For 10 crystals that contain gallium, the table gives the minimum direct gaps as calculated with LDA in VASP. All structures here are relaxed beforehand with r2SCAN. The column of mean atomic mass needs no calculation. We read it off the formula.

| crystal | minimum direct gap (eV) | mean atomic mass (u) |
|---|---|---|
| Al3Ga2InAs6 (P3m1) | 0.251 | 65.40 |
| GaAlAs2 (P3m1) | 0.618 | 61.64 |
| Ga3Fe (P4_2/mnm) | 0.648 | 66.25 |
| Ga2HgSe4 (I-4) | 0.820 | 93.70 |
| AlGa3As3P (Pmm2) | 0.844 | 61.49 |
| Al2GaAs3 (P3m1) | 0.979 | 58.08 |
| Al3Ga2InP6 (P3m1) | 1.000 | 43.42 |
| Al3Ga2As5 (I-4m2) | 1.029 | 59.50 |
| Al3Ga2InN6 (P3m1) | 1.357 | 34.94 |
| ZnGa2GeN4 (I-42m) | 1.733 | 41.69 |

On the whole, the crystals with the higher mean atomic mass have the smaller minimum direct gap. Ga2HgSe4 and Al3Ga2InAs6 break the tendency. The mean atomic mass is higher for Ga2HgSe4 (93.70 u, against 65.40 u), while the minimum direct gap is larger for Ga2HgSe4 (0.820 eV, against 0.251 eV). In the series Al3Ga2InN6 1.357 eV, Al3Ga2InP6 1.000 eV, Al3Ga2InAs6 0.251 eV, one element moves down a group, and the minimum direct gap falls at each step. The mean minimum direct gap comes to 0.744 eV for the 5 crystals that contain arsenic, against 1.112 eV for the rest. We cannot tell from such calculations whether every crystal here can be made. A few of them exist only on paper.